**Table of crystals with the rock-salt structure with their maximum atomic spin moment, density of states near the Fermi level and mean nearest-neighbour distance**

This covers 11 crystals with the rock-salt structure. The maximum atomic spin moment, density of states near the Fermi level and mean nearest-neighbour distance in the table were all obtained from PBE calculations in VASP.

| crystal | max. spin moment of an atom (μB) | DOS within 0.2 eV of the Fermi level (states/eV per atom) | mean nearest-neighbour distance (Å) |
|---|---|---|---|
| CoH | 1.2 | 0.6 | 1.8499 |
| TbTe | 5.5 | 3.1 | 3.1395 |
| NdTe | 3.3 | 2.5 | 3.2222 |
| HoS | 3.4 | 2.5 | 2.7887 |
| FeSe | 3.0 | 1.9 | 2.5778 |
| TmSb | 1.4 | 3.7 | 3.1203 |
| FeN | 2.1 | 1.3 | 2.0331 |
| MnO | 4.3 | 0.5 | 2.2234 |
| HoAs | 3.7 | 8.6 | 2.9150 |
| SmO | 5.5 | 3.4 | 2.5179 |
| CoO | 2.5 | 2.1 | 2.1216 |

Of all the crystals listed, NdTe has the largest mean nearest-neighbour distance and CoH the smallest mean nearest-neighbour distance: 3.2222 Å and 1.8499 Å, respectively. There is a general tendency for the density of states near the Fermi level to be higher where the mean nearest-neighbour distance is larger, with some exceptions. NdTe and HoAs go against it. The mean nearest-neighbour distance of NdTe is larger than that of HoAs (3.2222 Å and 2.9150 Å), but the density of states near the Fermi level of NdTe is lower: 2.5 states/eV per atom compared with 8.6 states/eV per atom.